### Crystals of space group P6/mmm that contain silicon: lattice parameter a and density

I computed lattice parameter a and density for 8 crystals of space group P6/mmm that contain silicon with SevenNet-0, using SevenNet. The results are in the table. The mean atomic mass is not a calculated result. It follows from the formula.

| crystal | a (Å) | mean atomic mass (u) | density (g/cm³) |
|---|---|---|---|
| BaSi2 | 4.2033 | 64.5 | 4.17 |
| SrHfRu6Si4 | 5.5192 | 82.1 | 8.45 |
| CaSi2 | 4.0830 | 32.1 | 2.60 |
| LaRu3Si2 | 5.6975 | 83.0 | 8.14 |
| SrZrRu6Si4 | 5.5393 | 74.8 | 7.65 |
| WSi2 | 4.2978 | 80.0 | 9.36 |
| NbFe6Si6 | 4.7836 | 45.9 | 6.44 |
| SrTiRu6Si4 | 5.5136 | 71.2 | 7.37 |

Where the lattice parameter a is larger, the mean atomic mass is mostly higher as well. SrTiRu6Si4 and WSi2 go against this. SrTiRu6Si4 has the larger lattice parameter a (5.5136 Å against 4.2978 Å), yet its mean atomic mass is lower: 71.2 u against 80.0 u. LaRu3Si2 has the largest lattice parameter a in the table, 5.6975 Å. CaSi2 has the smallest, 4.0830 Å.